## Calculated values of mean nearest-neighbour distance and density for crystals that contain sulfur

Calculations with PET-OMAD-S in UPET gave the mean nearest-neighbour distance and density of 10 crystals that contain sulfur, which are listed in the table.

| crystal | structure | mean nearest-neighbour distance (Å) | density (g/cm³) |
|---|---|---|---|
| ScTaPb2S6 | Pmna | 2.52 | 6.2 |
| CdSO4 | I-4 | 1.60 | 3.2 |
| CrSO6 | P4mm | 1.56 | 2.8 |
| TaNbW2S8 | Cmmm | 2.37 | 6.6 |
| MgHg2Te2S | P3m1 | 2.64 | 6.4 |
| Pb4TeS3 | Pm-3m | 3.04 | 7.8 |
| Sc2SO2 | P6_3/mmc | 2.21 | 3.9 |
| PdSbS | P2_13 | 2.51 | 7.4 |
| NaScTeS | P2/m | 2.70 | 4.3 |
| RuSO | Cmmm | 2.08 | 6.2 |

Where the density was higher, the mean nearest-neighbour distance was usually larger too. An exception appeared between TaNbW2S8 and NaScTeS. The density was 6.6 g/cm³ for TaNbW2S8 and 4.3 g/cm³ for NaScTeS, but the mean nearest-neighbour distance was 2.37 Å and 2.70 Å, so the mean nearest-neighbour distance of TaNbW2S8 was smaller. The mean nearest-neighbour distance was largest for Pb4TeS3, with 3.04 Å, and smallest for CrSO6, with 1.56 Å.